### Worked example: formation energies of crystals of space group C222 that contain antimony

Using GPAW 26.7.0 with PBEsol, formation energies were computed for 10 crystals of space group C222 that contain antimony, and these values make up the table below. Only the mean atomic mass was obtained without calculation, simply from the formula.

```
crystal       mean atomic mass (u)  formation energy (eV/atom)
Sc2GeSnSb2S8                    56                     -0.8158
Ga3SbAs2                        80                     -0.2293
Sc2NbVGa4Sb4                    83                     -0.3245
ScGe2Sb3Se8                     85                     -0.4094
GaAlSb2                         85                      0.0164
In3SbP2                         88                     -0.1383
InGe2Sb3Se8                     90                     -0.2038
Ge2BiSb3Se8                     97                     -0.1849
CuSn8Sb                        113                      0.0282
AgSn8Sb                        118                      0.0323
```

Formation energy and mean atomic mass tend to move together here, a higher formation energy mostly coming with a higher mean atomic mass. GaAlSb2 runs against this trend. Its formation energy is higher than that of InGe2Sb3Se8 (0.0164 eV/atom against -0.2038 eV/atom), yet its mean atomic mass is lower (85 u against 90 u). The formation energy ranges from -0.8158 eV/atom for Sc2GeSnSb2S8 up to 0.0323 eV/atom for AgSn8Sb. If only the 3 crystals that contain scandium are taken, the mean formation energy is -0.5166 eV/atom. Without them it is -0.0971 eV/atom.